### The density, mean nearest-neighbour distance and band gap of crystals of space group Cc

This table collects calculated density, mean nearest-neighbour distance and band gap for 10 crystals of space group Cc. The calculations were carried out in the unnamed code with PBEsol.

| crystal | density (g/cm³) | mean nearest-neighbour distance (Å) | band gap (eV) |
|---|---|---|---|
| ZnCd3HgSe5 | 6.145 | 2.538 | 0.25 |
| AlGaInAs2P | 4.625 | 2.429 | 0.90 |
| AlAuAsBr | 5.651 | 2.445 | 1.37 |
| HfGe2N4 | 7.705 | 1.858 | 1.43 |
| Mg2CdS3 | 3.065 | 2.457 | 2.45 |
| Ge2SiN4 | 5.078 | 1.782 | 2.56 |
| SiGe5N8 | 4.936 | 1.799 | 2.69 |
| Ca2MgTe3 | 3.413 | 2.872 | 2.75 |
| Ca2MgSe3 | 3.012 | 2.655 | 2.86 |
| Ca2MgS3 | 2.026 | 2.534 | 3.43 |

Looking at the density, the two ends of the range are HfGe2N4 at 7.705 g/cm³ and Ca2MgS3 at 2.026 g/cm³. Broadly speaking, the density falls as the band gap rises, though there are some exceptions. HfGe2N4 goes against this. Its band gap is larger than that of AlGaInAs2P (1.43 eV against 0.90 eV), yet its density is higher (7.705 g/cm³ against 4.625 g/cm³). The 4 crystals that contain magnesium have a mean density of 2.879 g/cm³, whereas the others have a mean of 5.690 g/cm³. In the series Ca2MgS3 2.026 g/cm³, Ca2MgSe3 3.012 g/cm³, Ca2MgTe3 3.413 g/cm³, only one element changes, moving down its group, and the density rises at each step. Measured band gaps are usually larger than those calculated with PBEsol. These results do not show whether all of the crystals can be made in practice, and some of them have only been proposed on paper.